**Calculated density, Fermi velocity and lattice parameter a for crystals of the CsCl type**

The table lists the density, Fermi velocity and lattice parameter a of 6 crystals of the CsCl type, calculated with r2SCAN+D4 in VASP. The mean atomic mass does not come from the calculations. It follows directly from the formula.

| crystal | density (g/cm³) | mean atomic mass (u) | mean Fermi velocity (×10⁵ m/s) | a (Å) |
|---|---|---|---|---|
| SrMg | 2.5 | 56 | 5.2 | 4.1842 |
| MgAg | 6.2 | 66 | 13.4 | 3.2875 |
| CaCd | 4.6 | 76 | 7.9 | 3.8037 |
| LiGd | 5.2 | 82 | 3.7 | 3.7532 |
| MgAu | 10.7 | 111 | 14.1 | 3.2545 |
| CaTl | 7.1 | 122 | 10.0 | 3.8493 |

The density and the lattice parameter a mostly move in opposite directions across the table. The trend fails for CaTl against LiGd: CaTl leads in density (7.1 g/cm³ against 5.2 g/cm³), but its lattice parameter a is larger (3.8493 Å against 3.7532 Å). SrMg has the largest lattice parameter a in the table, at 4.1842 Å, and MgAu the smallest, at 3.2545 Å.